Results for crystals that contain calcium: electronic permittivity, minimum direct gap, formation energy and static permittivity

Calculations with PBEsol in VASP provide the electronic permittivity, minimum direct gap, formation energy and static permittivity of 15 crystals that contain calcium, which are set out in the table below.

| crystal | structure | electronic relative permittivity | minimum direct gap (eV) | formation energy (eV/atom) | static relative permittivity |
|---|---|---|---|---|---|
| CaSiF6 | Fm-3m | 1.8 | 7.494 | -3.534 | 4.4 |
| CaSnF6 | Fm-3m | 1.9 | 5.563 | -3.080 | 4.8 |
| CaMgF4 | P4/mmm | 2.2 | 6.314 | -3.656 | 11.3 |
| Ca2BrCl3 | P-6m2 | 2.6 | 4.033 | -2.196 | 8.7 |
| CaCl2 | rutile | 2.8 | 5.262 | -2.443 | 7.1 |
| Ca6ZrO8 | Fm-3m | 3.7 | 3.983 | -3.178 | 13.8 |
| Ca2AlSbO6 | Fm-3m | 3.9 | 2.685 | -2.601 | 162.4 |
| Na3CaYS4 | P-43m | 4.0 | 3.148 | -1.331 | 7.3 |
| CaZnO2 | P-4m2 | 4.6 | 1.850 | -2.139 | 11.2 |
| Ca2PbO4 | Pbam | 4.7 | 1.767 | -2.290 | 14.3 |
| Ca3SeS2 | P-6m2 | 5.5 | 2.457 | -2.079 | 11.9 |
| CaGeN2 | I-42d | 5.7 | 2.762 | -0.792 | 15.4 |
| CaAlAsO | P6_3mc | 6.7 | 2.305 | -1.887 | 12.7 |
| CaCu2O2 | I4_1/amd | 6.8 | 1.367 | -1.446 | 22.8 |
| Ca2ScVO6 | I4/m | 6.8 | 1.635 | -3.060 | 260.7 |

- Averaging the electronic permittivity separately gives 2.0 for the 3 crystals that contain fluorine and 4.8 for the rest of the table.
- The minimum direct gap and the electronic permittivity tend to run in opposite directions here: a larger minimum direct gap usually goes together with a lower electronic permittivity.
- An exception can be seen in CaGeN2 compared with CaZnO2, since CaGeN2 has a larger minimum direct gap (2.762 eV as opposed to 1.850 eV) but a higher electronic permittivity (5.7 as opposed to 4.6).